### Results for crystals of three elements: maximum atomic spin moment, formation energy and volume per atom

We calculated the maximum atomic spin moment, formation energy and volume per atom of 12 crystals of three elements with PBE, using VASP. The results are collected in the table. The mean atomic mass was not a result of the calculations. It follows from the formula.

```
crystal     structure  max. spin moment of an atom (μB)  formation energy (eV/atom)  mean atomic mass (u)  volume per atom (Å³)
CdCo2Hg       Heusler                               1.2                       0.498                107.72                  15.6
Zr2Cr6Fe11       R-3m                               1.9                       0.044                 58.35                  12.6
Mn3SnC          P-4m2                               2.1                      −0.043                 59.11                  12.1
Nb5FeSn2       I4/mcm                               1.4                      −0.124                 94.72                  18.4
MnMoN            P2/c                               2.2                      −0.241                 54.97                  11.0
Y3NiC4           Immm                               0.0                      −0.245                 46.68                  13.6
YFe10Si2         Immm                               2.4                      −0.247                 54.12                  12.6
Al3In2Ni10       Pnnm                               0.0                      −0.258                 59.83                  12.5
Lu5Fe2C7         Cmmm                               1.0                      −0.309                 76.47                  12.8
Al7Ga6Co13        R-3                               0.7                      −0.311                 52.82                  12.2
Mn4Co11Si5       R-3m                               3.0                      −0.408                 50.42                  11.1
La4Mn5As8        Amm2                               3.2                      −0.746                 84.10                  20.8
```

In this table, the maximum atomic spin moment and the formation energy showed no clear relation to each other. We split the table into the 4 crystals that contain manganese and the rest. Their mean maximum atomic spin moments were 2.6 μB and 1.1 μB.